The values of defect formation energy and maximum shift of a host atom in the table come from PET-OMAD-S calculations in UPET 0.3.1 on 10 point defects in crystals that contain silicon.

```
crystal     crystal structure                                                                     defect  defect formation energy (eV)  max. shift of a host atom (Å)
Si9Ge                      Cm                                 Si vacancy (site 5 of 9), cell of 29 atoms                           3.0                           1.01
BaPtSi                  P2_13                                               Pt vacancy, cell of 23 atoms                           2.8                           0.24
SrAl2Si2                P-3m1                                          Sr interstitial, cell of 46 atoms                           1.0                           0.28
WSi2                   I4/mmm  N interstitial, −1.2% biaxial strain in the (001) plane, cell of 28 atoms                           2.8                           0.17
SiC                      Amm2    H interstitial, +3% biaxial strain in the (001) plane, cell of 33 atoms                           0.7                           0.54
Si4GeSn5                  R3m                                          Li interstitial, cell of 31 atoms                          −0.3                           0.06
Si5Ge2C                   I-4                                          Li interstitial, cell of 33 atoms                           0.3                           0.14
Si5C3                      Pm                                 Si vacancy (site 2 of 5), cell of 31 atoms                           3.8                           0.48
TiNiSi4                  R-3m                                        Si-on-Ti antisite, cell of 24 atoms                           3.2                           0.08
Si4Ge2SnC3                R3m                           C-on-Ge antisite (3-fold site), cell of 30 atoms                          −0.5                           0.36
```

Across the table, the defect formation energy gives no clear guide to the maximum shift of a host atom.